Calculated ionisation energy, electron affinity and surface energy for films that contain iodine

The table below lists the ionisation energy, electron affinity and surface energy of 7 films that contain iodine, calculated with r2SCAN in GPAW.

| crystal | crystal structure | film | ionisation energy (eV) | electron affinity (eV) | surface energy (J/m²) |
|---|---|---|---|---|---|
| Cs2PdI6(100) | I4/mmm | 13.8 Å | 6.2 | 5.462 | 0.13 |
| Cd2PI(11-20) | P3m1 | 4.3 Å | 5.8 | 3.284 | 0.22 |
| CsICl2(10-10) | R-3m | 5.4 Å | 6.1 | 3.704 | 0.11 |
| SrZrPI(11-20) | R3m | 8.1 Å | 2.3 | 2.163 | 0.62 |
| CsI3(001) | Pnma | 5.2 Å | 6.3 | 3.939 | 0.09 |
| Ca2PI(11-20) | R-3m | 4.3 Å | 4.0 | 2.064 | 0.65 |
| Ca3H2I4(100) | I4/mmm | 8.9 Å | 6.6 | 2.849 | 0.14 |

The electron affinity and the surface energy show a broad tendency to run in opposite directions. Crystals with a larger electron affinity mostly have a lower surface energy. Against this tendency, Cs2PdI6(100) has a larger electron affinity than CsICl2(10-10) (5.462 eV and 3.704 eV) but a higher surface energy (0.13 J/m² and 0.11 J/m²). The surface energy ranges from 0.09 J/m² for CsI3(001) to 0.65 J/m² for Ca2PI(11-20).